# Summary: shear modulus, density and elastic constant C33 of crystals that contain copper

The table lists the shear modulus, density and elastic constant C33 of 20 crystals that contain copper, which I calculated with SevenNet-0 in SevenNet.

| crystal | structure | shear modulus (GPa) | density (g/cm³) | C33 (GPa) |
|---|---|---|---|---|
| Mg2GaCuS4 | I-42m | 24.46 | 3.1 | 82 |
| MgCuO2 | P3m1 | 22.19 | 4.2 | 110 |
| CaCuSe2 | P4/mmm | 9.76 | 4.7 | 57 |
| Al3CoCu | P3m1 | 40.71 | 4.8 | 213 |
| ZrZnCu2Se4 | I-42m | 7.44 | 5.2 | 63 |
| ScInCu2O4 | P312 | 31.96 | 5.3 | 325 |
| Al5Ni3CuRu | P4mm | 31.31 | 6.2 | 167 |
| In2CuSnO6 | P-6m2 | 24.58 | 6.5 | 200 |
| BaLaCu2O6 | P4/mmm | 57.28 | 6.8 | 205 |
| La2Cu2PbO6 | I4/mmm | 35.74 | 7.7 | 200 |
| TiNbAl5Cu2Rh5 | P4mm | 29.31 | 7.8 | 183 |
| InCoCu | P3m1 | 40.24 | 8.8 | 186 |
| Co3NiCu | R3m | 54.20 | 8.9 | 296 |
| Co3Ni3Cu2 | P4mm | 54.05 | 9.0 | 197 |
| Co2Ni3Cu3 | P4mm | 49.93 | 9.0 | 199 |
| NiCu2Ag | I4/mmm | 26.29 | 9.3 | 141 |
| NiCuRh | I4mm | 68.28 | 10.0 | 256 |
| AlCuIr | P3m1 | 47.63 | 11.6 | 314 |
| In2CuAu3 | P4mm | 8.37 | 13.1 | 165 |
| CuIr | P-3m1 | 59.24 | 15.7 | 250 |

- At the top of the range in elastic constant C33 is ScInCu2O4 with 325 GPa, at the bottom CaCuSe2 with 57 GPa.
- As a tendency, I see a higher elastic constant C33 in the crystals whose shear modulus is higher.
- BaLaCu2O6 and ScInCu2O4 go against this. BaLaCu2O6 has the higher shear modulus of the two (57.28 GPa against 31.96 GPa), but its elastic constant C33 of 205 GPa is lower than the 325 GPa of ScInCu2O4.
- I also see the tendency broken for InCoCu against In2CuSnO6. With 40.24 GPa, InCoCu has a higher shear modulus than In2CuSnO6 (24.58 GPa), while its elastic constant C33 (186 GPa) is lower than that of In2CuSnO6 (200 GPa).
- For Mg2GaCuS4 the shear modulus is 24.46 GPa and the elastic constant C33 82 GPa. For In2CuSnO6 the shear modulus is similar at 24.58 GPa, but the elastic constant C33 is clearly different at 200 GPa.